### Crystals of two elements: volume per atom, transverse speed of sound and Poisson's ratio

Below are the volume per atom, transverse speed of sound and Poisson's ratio of 16 crystals of two elements, all computed with PET-MAD-S 1.6 using UPET 0.3.1.

| crystal | volume per atom (Å³) | transverse speed of sound (km/s) | Poisson's ratio |
|---|---|---|---|
| Si3Ge (C2/m) | 20.76 | 4.08 | 0.24 |
| Si5Sn (I-4m2) | 22.33 | 3.77 | 0.25 |
| LuH2 (fluorite) | 10.28 | 3.05 | 0.13 |
| WP (I4_1md) | 14.45 | 3.02 | 0.31 |
| HfRu (CsCl type) | 16.99 | 2.51 | 0.26 |
| Al2Pd (antifluorite) | 17.26 | 2.41 | 0.38 |
| AuP2 (P2_1/c) | 19.10 | 2.21 | 0.31 |
| Cu5Ag3 (I4/mmm) | 13.74 | 2.17 | 0.33 |
| SrIn2 (P6/mmm) | 31.58 | 2.16 | 0.19 |
| ZrV2 (cubic Laves) | 16.73 | 2.16 | 0.37 |
| CaPd (CsCl type) | 21.45 | 2.05 | 0.33 |
| SnF2 (fluorite) | 16.33 | 2.02 | 0.38 |
| CuI (zinc blende) | 27.15 | 1.65 | 0.35 |
| AuPt (R-3m) | 16.32 | 1.33 | 0.41 |
| TaNb3 (Fm-3m) | 18.22 | 1.27 | 0.43 |
| SrSn2 (P4_332) | 34.61 | 0.99 | 0.44 |

In most cases, a crystal with a higher transverse speed of sound has a lower Poisson's ratio. WP goes against this: its transverse speed of sound is higher than that of SrIn2 (3.02 km/s against 2.16 km/s), yet its Poisson's ratio is higher (0.31 against 0.19). LuH2 and WP have nearly the same transverse speed of sound (3.05 km/s and 3.02 km/s) but clearly different Poisson's ratio: 0.13 against 0.31.